## Worked example: maximum zone-centre phonon frequency without LO shift, transverse speed of sound and mean nearest-neighbour distance of elemental crystals

Here we look at 10 elemental crystals. Their maximum zone-centre phonon frequency without LO shift, transverse speed of sound and mean nearest-neighbour distance, given in the table, come from calculations with Tersoff carried out in LAMMPS 22 Jul 2025.

```
crystal  structure  max. phonon at Γ, no LO shift (cm⁻¹)  transverse speed of sound (km/s)  mean nearest-neighbour distance (Å)
Ge        P4_32_12                                291.73                              1.99                               2.4992
Ge            Ia-3                                300.08                              2.56                               2.3969
Ge            Cmcm                                318.69                              2.59                               2.4606
Ge          I4/mmm                                364.16                              2.90                               2.4370
Ge         diamond                                329.97                              3.30                               2.4495
Ge        P6_3/mmc                                329.93                              3.30                               2.4495
Si             R-3                                516.61                              3.95                               2.3698
Si            Ia-3                                516.46                              4.05                               2.3196
Si            Cmcm                                558.50                              4.14                               2.3521
Si          I4/mmm                                582.97                              4.22                               2.3346
```

Broadly speaking, the crystals with a higher transverse speed of sound are also those with a higher maximum zone-centre phonon frequency without LO shift, though the link is a tendency rather than a rule. One exception is Ge (P6_3/mmc) compared with Ge (I4/mmm). Its transverse speed of sound of 3.30 km/s exceeds the 2.90 km/s of Ge (I4/mmm), while its maximum zone-centre phonon frequency without LO shift of 329.93 cm⁻¹ is lower than the 364.16 cm⁻¹ of Ge (I4/mmm).